**Calculated elastic constant C12, transverse speed of sound and elastic constant C13 of crystals of space group P-6m2**

7 crystals of space group P-6m2 listed. Their elastic constant C12, transverse speed of sound and elastic constant C13 were calculated with MACE-MPA-0, run in MACE 0.3.16.

```
crystal    C12 (GPa)  transverse speed of sound (km/s)  C13 (GPa)
Y2GaInS6        65.0                              2.05       56.4
ErCo4Si        113.8                              2.65      124.6
Cu6RhIr        145.7                              2.10       98.5
ZrHf7N8        159.7                              3.40      147.3
TaCo6W         170.6                              2.96      151.6
TaAlCo6        184.9                              2.58      118.2
Nb2W3C2N3      254.8                              2.97      198.4
```

- Sorting by elastic constant C13 roughly sorts by transverse speed of sound too. A higher elastic constant C13 mostly goes with a higher transverse speed of sound.
- TaCo6W and ZrHf7N8 go against this. Elastic constant C13: 151.6 GPa for TaCo6W, 147.3 GPa for ZrHf7N8. Transverse speed of sound: 2.96 km/s for TaCo6W, 3.40 km/s for ZrHf7N8. So TaCo6W has the higher elastic constant C13 but the lower transverse speed of sound.
- ZrHf7N8 has the highest transverse speed of sound in the table, 3.40 km/s. Y2GaInS6 has the lowest, 2.05 km/s.